Computed mean nearest-neighbour distance and density of crystals of space group Pm that contain silicon

This table lists the mean nearest-neighbour distance and density of 12 crystals of space group Pm that contain silicon, as calculated with PET-MAD-S 1.6 in UPET 0.3.1. Mean atomic masses in the table follow from the formulas and are not results of the calculations.

```
crystal        mean nearest-neighbour distance (Å)  mean atomic mass (u)  density (g/cm³)
Sc2TaNbRu4Si4                                 2.52                    73            8.028
Ti3PdSi4                                      2.45                    45            5.059
ZrTi3Si3Ge                                    2.53                    49            5.128
HfNb3Si3Ge                                    2.52                    77            8.008
Si8Ge3C                                       2.23                    38            3.425
Ni2PtRuSi4                                    2.34                    66            8.254
Ni3PtSi4                                      2.30                    60            7.871
Si2GeSnC4                                     1.93                    37            5.042
Zr2TiPtSi4                                    2.51                    67            6.643
TaNb3Si3Ge                                    2.61                    77            7.828
Si4Ge3Sn                                      2.42                    56            4.104
Zr5Hf3Si8                                     2.57                    76            7.251
```

With 8.254 g/cm³, Ni2PtRuSi4 has the highest density listed, while Si8Ge3C has the lowest at 3.425 g/cm³. The table shows a tendency for a higher density to go along with a higher mean atomic mass. Not every pair follows this. For Ni2PtRuSi4, the density is higher than for TaNb3Si3Ge (8.254 g/cm³ against 7.828 g/cm³), but the mean atomic mass is lower (66 u against 77 u). Comparing TaNb3Si3Ge and Ni2PtRuSi4, the heavier atoms of TaNb3Si3Ge would raise its density, but they take up more room (16.349 Å³ against 13.225 Å³ per atom). As density is the mean atomic mass over the volume per atom, this makes TaNb3Si3Ge the less dense of the two. Averaged over the 3 crystals that contain niobium, the density is 7.955 g/cm³. For the rest it is 5.864 g/cm³.